Below you'll find 6 films that contain sulfur with their ionisation energy, electron affinity and minimum direct gap. These are calculated values. The method was PBE0@PBE, run in GPAW. Before these calculations, the structures were relaxed with PBEsol.

| crystal | crystal structure | film | ionisation energy (eV) | electron affinity (eV) | minimum direct gap (eV) |
|---|---|---|---|---|---|
| Rb2S(010) | Pnma | 5.0 Å | 3.293 | 0.644 | 2.709 |
| BaAg2S2(11-20) | P-3m1 | 6.5 Å | 5.021 | 2.116 | 2.905 |
| Pb3SeS2(110) | I4/mmm | 6.0 Å | 5.027 | 2.401 | 2.627 |
| ZnCdSeS(11-20) | P3m1 | 8.1 Å | 7.054 | 3.361 | 3.693 |
| Pb4TeSe2S(100) | C2/m | 14.2 Å | 5.906 | 3.815 | 2.110 |
| Cd2As2SO6(110) | – | 11 Å, S at the surface | 8.164 | 4.169 | 4.001 |

For electron affinity, Cd2As2SO6(110) is at the top with 4.169 eV. Rb2S(010) is at the bottom with 0.644 eV. Crystals with a higher ionisation energy mostly have a larger electron affinity as well. It is a tendency, not a strict rule. ZnCdSeS(11-20) is one case that doesn't fit. Its ionisation energy of 7.054 eV is higher than the 5.906 eV of Pb4TeSe2S(100). Its electron affinity of 3.361 eV is smaller than the 3.815 eV of Pb4TeSe2S(100).